Calculated density and bulk modulus of crystals of space group P4/mmm

Listed here are density and bulk modulus for 12 crystals of space group P4/mmm. They were obtained from calculations with UPET 0.3.1 at the PET-OMat-S level. The column of mean atomic mass is included for reference and is determined by composition alone.

| crystal | density (g/cm³) | mean atomic mass (u) | bulk modulus (GPa) |
|---|---|---|---|
| Ta2MnFe | 13.689 | 118.17 | 214.8 |
| TaCo2Ag | 12.363 | 101.67 | 203.1 |
| CoRu | 10.920 | 80.00 | 229.2 |
| GaCu6Pt | 10.539 | 80.76 | 146.8 |
| TaNbNi6 | 10.436 | 78.25 | 209.1 |
| MnFePd2 | 9.329 | 80.91 | 125.2 |
| MnInNiCu | 8.492 | 73.00 | 118.0 |
| Ru2SnPbO6 | 8.241 | 62.40 | 160.1 |
| TiInN2 | 6.901 | 47.68 | 190.7 |
| Al4Ni3Ag | 6.200 | 48.98 | 136.1 |
| Ba2VAsO6 | 6.169 | 49.65 | 129.2 |
| K2LiFeH6 | 2.047 | 14.70 | 29.2 |

In general, the density is higher where the bulk modulus is higher. The relation is a tendency, not a rule. TiInN2 and MnFePd2 do not follow this tendency. TiInN2 has the higher bulk modulus (190.7 GPa against 125.2 GPa), but its density (6.901 g/cm³) is lower than that of MnFePd2 (9.329 g/cm³). In this table the bulk modulus is highest for CoRu and lowest for K2LiFeH6, with values of 229.2 GPa and 29.2 GPa.